Films with (111) faces: electron affinity, band gap and ionisation energy

Below are 10 films with (111) faces. For each, the table gives electron affinity, band gap and ionisation energy as calculated with HSE06@PBE in GPAW. Before these calculations, all structures had been relaxed with r2SCAN.

```
crystal,crystal structure,film,electron affinity (eV),band gap (eV),ionisation energy (eV)
CaF2(111),fluorite,18.8 Å,1.1,8.80,9.864
SrF2(111),fluorite,9.9 Å,1.1,8.40,9.493
BaCl2(111),fluorite,8.4 Å,1.5,6.61,8.079
CaCl2(111),fluorite,7.6 Å,1.9,6.47,8.342
CdF2(111),fluorite,6.2 Å,4.6,5.31,9.885
C(111),diamond,"16.5 Å, H-capped",0.7,3.25,3.970
K2PtBr6(111),Fm-3m,18.3 Å,4.8,2.23,7.027
Si(111),diamond,"6.3 Å, H-capped",3.2,2.05,5.252
Cs2PtI6(111),Fm-3m,6.5 Å,4.3,1.81,6.082
Rb2PtI6(111),Fm-3m,19.3 Å,4.8,1.28,6.044
```

The 3 crystals that contain platinum have a mean electron affinity of 4.6 eV. The others have a mean electron affinity of 2.0 eV. The electron affinity mostly runs against the band gap. A larger band gap tends to mean a smaller electron affinity. Compare BaCl2(111) with C(111). BaCl2(111) has the larger band gap (6.61 eV against 3.25 eV), but its electron affinity is larger (1.5 eV against 0.7 eV).